# Calculated values: mean nearest-neighbour distance, formation energy and density of crystals that contain niobium

The table below lists the mean nearest-neighbour distance, formation energy and density of 14 crystals that contain niobium, calculated with PBE+D3(BJ) in VASP. No calculation is involved in the mean atomic mass, which is obtained from the formula of each crystal. Such calculations leave open whether all the crystals listed can be made, and some exist only as theoretical structures.

| crystal | structure | mean nearest-neighbour distance (Å) | mean atomic mass (u) | formation energy (eV/atom) | density (g/cm³) |
|---|---|---|---|---|---|
| NbVSn2Te8 | P2/m | 2.85 | 116.8 | −0.166 | 6.96 |
| NbVTe4 | P-6m2 | 2.74 | 109.0 | −0.354 | 7.31 |
| NbReTe2S2 | Pm | 2.52 | 99.7 | −0.497 | 7.87 |
| NbReSe4 | P-6m2 | 2.55 | 99.2 | −0.501 | 8.17 |
| NbMoTe2Se2 | Pm | 2.62 | 100.3 | −0.510 | 7.29 |
| Nb3WTeSe7 | P3m1 | 2.60 | 95.2 | −0.702 | 7.38 |
| NbWSe3S | P3m1 | 2.52 | 91.0 | −0.769 | 7.62 |
| NbPtS4 | P-3m1 | 2.43 | 69.4 | −0.772 | 6.26 |
| TiNbW2Se4S4 | P-6m2 | 2.49 | 79.4 | −0.891 | 6.90 |
| YNbSe4 | P-6m2 | 2.72 | 82.9 | −0.902 | 5.78 |
| Nb4Se5S3 | Cm | 2.51 | 71.9 | −0.967 | 5.86 |
| NbMoS4 | C2/m | 2.42 | 52.8 | −1.076 | 4.90 |
| TaNb2VO10 | Pm | 1.82 | 41.3 | −2.563 | 5.55 |
| Nb2O5 | Pbam | 1.85 | 38.0 | −2.600 | 3.77 |

Among these crystals, NbReSe4 shows the highest density (8.17 g/cm³), while Nb2O5 shows the lowest (3.77 g/cm³). As a rule, though with some exceptions, the density is higher for crystals whose formation energy is higher. The tendency does not hold for NbVSn2Te8 and NbWSe3S: NbVSn2Te8 has the higher formation energy of the two, −0.166 eV/atom against −0.769 eV/atom, but its density, 6.96 g/cm³, is lower than that of NbWSe3S, 7.62 g/cm³. For the 5 crystals that contain tellurium, the mean density comes to 7.36 g/cm³, whereas the other crystals average 6.09 g/cm³. Although the formation energy of TaNb2VO10 (−2.563 eV/atom) is close to that of Nb2O5 (−2.600 eV/atom), the two crystals differ markedly in density, with 5.55 g/cm³ and 3.77 g/cm³.